The following table covers 7 crystals of space group P6/mmm that contain gallium. The formation energy and lattice parameter a given there were calculated in SevenNet 0.13.0 with SevenNet-0.

```
crystal  formation energy (eV/atom)   a (Å)
LaGa2                        -0.706  4.3369
YGa2                         -0.674  4.2183
CeGa2                        -0.602  4.2870
ScGa2                        -0.573  4.3362
SrGa2                        -0.491  4.3661
BaGa5                        -0.330  4.6799
LiGa2                        -0.275  4.4315
```

The formation energy and the lattice parameter a tend to rise together: crystals with a higher formation energy mostly show a larger lattice parameter a. An exception can be seen in CeGa2, whose formation energy (-0.602 eV/atom) is higher than that of LaGa2 (-0.706 eV/atom), while its lattice parameter a (4.2870 Å) is smaller than that of LaGa2 (4.3369 Å). Down the group, the formation energy becomes smaller at each step, as the series ScGa2 -0.573 eV/atom, YGa2 -0.674 eV/atom, LaGa2 -0.706 eV/atom shows. In the table, LiGa2 has the highest formation energy and LaGa2 the lowest formation energy, with values of -0.275 eV/atom and -0.706 eV/atom respectively.